Density of states near the Fermi level, density, mean nearest-neighbour distance and basal-plane product of resistivity and mean free path of crystals that contain hafnium

GPAW 26.7.0 calculations at the PBE level gave the density of states near the Fermi level, density, mean nearest-neighbour distance and basal-plane product of resistivity and mean free path of the 8 crystals that contain hafnium listed here.

| crystal | structure | DOS within 0.2 eV of the Fermi level (states/eV per atom) | density (g/cm³) | mean nearest-neighbour distance (Å) | basal-plane product of resistivity and mean free path (×10⁻¹⁶ Ω m²) |
|---|---|---|---|---|---|
| ZrHfC2 | P4/mmm | 0.14 | 9.5 | 2.34 | 31.8 |
| HfTiC2 | R-3m | 0.15 | 9.1 | 2.23 | 26.4 |
| HfC2 | P6/mmm | 0.28 | 11.5 | 2.07 | 6.5 |
| HfTaC2 | R-3m | 0.28 | 13.4 | 2.27 | 10.5 |
| HfNbC2 | R-3m | 0.33 | 10.3 | 2.27 | 11.2 |
| HfNbGe2 | R-3m | 0.58 | 9.1 | 2.66 | 14.3 |
| HfMoC | P3m1 | 0.66 | 11.1 | 2.19 | 19.7 |
| Hf2Zn | I4/mmm | 0.73 | 11.8 | 2.92 | 10.7 |

- ZrHfC2 has the largest basal-plane product of resistivity and mean free path in the table (31.8 ×10⁻¹⁶ Ω m²), and HfC2 has the smallest (6.5 ×10⁻¹⁶ Ω m²).
- The density tends to be lower where the basal-plane product of resistivity and mean free path is larger.
- Compare ZrHfC2 and HfNbGe2: the basal-plane product of resistivity and mean free path is 31.8 ×10⁻¹⁶ Ω m² against 14.3 ×10⁻¹⁶ Ω m², the density 9.5 g/cm³ against 9.1 g/cm³, so ZrHfC2 combines a larger basal-plane product of resistivity and mean free path with a density that is higher.

Measured volumes are usually slightly smaller than those from PBE, so the densities here are likely slightly low.